Calculated with rev-vdW-DF2 in VASP 6.6.1: net spin moment per atom and density of 10 crystals that contain bismuth. Some of these crystals exist only on paper. Calculations like these cannot tell which of them can be made.

| crystal | net moment per atom (μB) | density (g/cm³) |
|---|---|---|
| FeBi (Cmcm) | 0.0 | 11.05 |
| WMoBi2Br2 (P-6m2) | 0.1 | 9.96 |
| MoBiF (P-6m2) | 0.4 | 9.19 |
| MnBiO3 (R3c) | 0.8 | 8.49 |
| FeBi2Se4 (R-3m) | 0.6 | 7.32 |
| FeBiSbTe4 (R3m) | 0.5 | 7.13 |
| MnBi2Se4 (R-3m) | 0.7 | 7.13 |
| MnBi2Te2S2 (R3m) | 0.7 | 6.94 |
| MnBiSe3 (C2/m) | 0.0 | 6.74 |
| CrBiS2Br2 (Pmm2) | 0.5 | 5.02 |

Across these crystals, net spin moment per atom does not follow density in any clear way. The density ranges from 5.02 g/cm³ for CrBiS2Br2 to 11.05 g/cm³ for FeBi.